The values in the table were obtained from PBEsol calculations in the unnamed plane-wave code and cover the elastic constant C13, c-axis phonon-limited resistivity at 300 K, density of states near the Fermi level and elastic constant C44 of 12 crystals that contain carbon.

| crystal | structure | C13 (GPa) | c-axis phonon-limited resistivity at 300 K (μΩ cm) | DOS within 0.2 eV of the Fermi level (states/eV per atom) | C44 (GPa) |
|---|---|---|---|---|---|
| Hf3C2N | P-3m1 | 131.8 | 13.6 | 0.16 | 208.95 |
| Ti2TaC2N | P-3m1 | 170.8 | 16.3 | 0.34 | 229.60 |
| WMoC | R3m | 226.1 | 16.3 | 0.48 | 117.17 |
| HfTi2CN2 | I4/mmm | 120.5 | 17.7 | 0.37 | 178.27 |
| TiVMoC2 | R3m | 156.2 | 19.1 | 0.41 | 112.47 |
| Zr2TaC2N | P-3m1 | 178.1 | 22.0 | 0.28 | 218.69 |
| ZrAlC2 | R-3m | 128.6 | 22.4 | 0.58 | 52.06 |
| Ti4CN2 | I4/mmm | 121.4 | 36.8 | 0.59 | 136.86 |
| NbAlWC | P6_3mc | 153.5 | 41.4 | 0.40 | 158.68 |
| ZrAlWC | P6_3mc | 118.6 | 103.9 | 0.45 | 137.73 |
| TaV2CN2 | P3m1 | 137.0 | 128.4 | 0.51 | 197.96 |
| TiNb4CN4 | P3m1 | 125.5 | 299.6 | 0.48 | 152.62 |

Across the table, the density of states near the Fermi level was generally lower for crystals whose elastic constant C44 was higher. TaV2CN2 did not follow this tendency. Its elastic constant C44 was higher than that of TiVMoC2 (197.96 GPa against 112.47 GPa), yet its density of states near the Fermi level was higher, at 0.51 states/eV per atom against 0.41 states/eV per atom.

Ti2TaC2N and Hf3C2N were a further exception: Ti2TaC2N had the higher elastic constant C44 of the two (229.60 GPa against 208.95 GPa), yet its density of states near the Fermi level was higher than that of Hf3C2N (0.34 states/eV per atom against 0.16 states/eV per atom). In this set, the elastic constant C44 was highest for Ti2TaC2N, with 229.60 GPa, and lowest for ZrAlC2, with 52.06 GPa.